**Computed work function and density of states near the Fermi level for films that contain tungsten**

For 7 films that contain tungsten, we calculated the work function and density of states near the Fermi level. The calculations used PBEsol and were carried out in GPAW. A separate method, r2SCAN, was used to relax the structures first.

```
crystal        crystal structure    film  work function (eV)  DOS within 0.2 eV of the Fermi level (states/eV per atom)
Zr2WSi2(100)              P4/mbm  13.3 Å                3.96                                                      0.703
TaW2Si6(100)                C2/m  15.8 Å                4.31                                                      0.427
Ti2NbWO8(001)               Immm  10.2 Å                4.36                                                      0.658
WMoC(100)                 Pca2_1   9.0 Å                4.37                                                      0.604
WAs(110)                  I4_1md   3.5 Å                4.57                                                      1.031
ScWO4(010)                  Cmmm  13.9 Å                4.57                                                      0.470
WSnTe4(110)                 Imma   8.4 Å                4.90                                                      0.541
```

The work function is largest for WSnTe4(110) (4.90 eV) and smallest for Zr2WSi2(100) (3.96 eV). For this set of crystals, the density of states near the Fermi level does not track the work function.